**Density of states near the Fermi level and maximum atomic spin moment: results for crystals of two elements**

For 11 crystals of two elements, we calculated density of states near the Fermi level and maximum atomic spin moment with LDA in VASP 6.6.1. The results are in the table. Before the calculations, the structures were relaxed with PBE.

```
crystal   structure  DOS within 0.2 eV of the Fermi level (states/eV per atom)  max. spin moment of an atom (μB)
MnAu2        I4/mmm                                                       0.36                              3.76
FeNi3    Cu3Au type                                                       0.85                              2.80
FeAg           R-3m                                                       1.00                              2.74
FeCo9          Amm2                                                       1.05                              2.30
MnFe7          P2/m                                                       1.10                              2.18
CrSi       P6_3/mmc                                                       1.01                              1.67
FeGe          P2_13                                                       0.95                              1.08
Ni3Pt          R-3m                                                       1.77                              0.67
Ni3Pt    Cu3Au type                                                       1.77                              0.65
V3Ga       P6_3/mmc                                                       1.81                              0.00
V3Ga          Pm-3n                                                       1.94                              0.00
```

The highest density of states near the Fermi level is found for V3Ga (Pm-3n) (1.94 states/eV per atom), the lowest density of states near the Fermi level for MnAu2 (0.36 states/eV per atom). A larger maximum atomic spin moment tends to go with a lower density of states near the Fermi level.

The trend fails for FeCo9 and FeGe. FeCo9 has the larger maximum atomic spin moment of the two, 2.30 μB against 1.08 μB. Still, its density of states near the Fermi level is higher, at 1.05 states/eV per atom against 0.95 states/eV per atom. For the 5 crystals that contain iron, the density of states near the Fermi level averages 0.99 states/eV per atom. The remaining crystals average 1.44 states/eV per atom.